## Table of maximum zone-centre phonon frequency without LO shift, band gap and minimum optical phonon frequency for crystals that contain iron

For 8 crystals that contain iron we computed the maximum zone-centre phonon frequency without LO shift, band gap and minimum optical phonon frequency at the r2SCAN level in GPAW 26.7.0. The results are given in the following table.

```
crystal  structure  max. phonon at Γ, no LO shift (cm⁻¹)  band gap (eV)  min. optical phonon at Γ (cm⁻¹)
VAlFe2     Heusler                                392.72           0.19                           252.03
Sr2FeH6      Fm-3m                               1656.82           1.83                           143.24
FeCo2Ge    Heusler                                252.86           0.00                           216.35
FeSi         P2_13                                483.69           0.32                           228.23
Ca2FeH6      Fm-3m                               1752.75           2.02                           217.08
AlFeCo2    Heusler                                363.83           0.00                           255.03
TaAlFe2    Heusler                                348.43           0.69                           220.89
Fe2CoGe      F-43m                                270.94           0.00                           218.19
```

On average, the band gap is 0.00 eV for the 3 crystals that contain cobalt and 1.01 eV for all others. The band gap and the maximum zone-centre phonon frequency without LO shift mostly move together here. A crystal with a larger band gap usually also has a higher maximum zone-centre phonon frequency without LO shift. The trend does not hold for TaAlFe2 and VAlFe2. The band gap is 0.69 eV for TaAlFe2 and 0.19 eV for VAlFe2, while the maximum zone-centre phonon frequency without LO shift is 348.43 cm⁻¹ for TaAlFe2, which is lower than the 392.72 cm⁻¹ of VAlFe2.